The following table gives the calculated density of states near the Fermi level and volume per atom of 10 crystals of four elements. The calculations were carried out with PBEsol in Quantum ESPRESSO 7.5.

| crystal | DOS within 0.2 eV of the Fermi level (states/eV per atom) | volume per atom (Å³) |
|---|---|---|
| Hf2Nb2CrN5 (I4/mmm) | 0.438 | 10.56 |
| ZrHf2Ti2N5 (I4/mmm) | 0.392 | 10.76 |
| ZrHfMoN3 (I4mm) | 0.450 | 11.08 |
| Hf2TaC2N (P-3m1) | 0.248 | 11.51 |
| La2InRuO6 (I4/m) | 0.538 | 12.92 |
| TiTaAl5W (P4/mmm) | 0.582 | 15.61 |
| NiAgAsCl (R3m) | 0.654 | 17.39 |
| MnPbAsP (P3m1) | 0.709 | 20.21 |
| ZnCuTeS (R3m) | 0.382 | 21.54 |
| Ga2InBi2Sb (P3m1) | 0.073 | 32.73 |

The values of the density of states near the Fermi level are scattered without apparent order when they are set against the volume per atom. At one end of the range lies MnPbAsP, with a density of states near the Fermi level of 0.709 states/eV per atom, and at the other end lies Ga2InBi2Sb, with a density of states near the Fermi level of 0.073 states/eV per atom.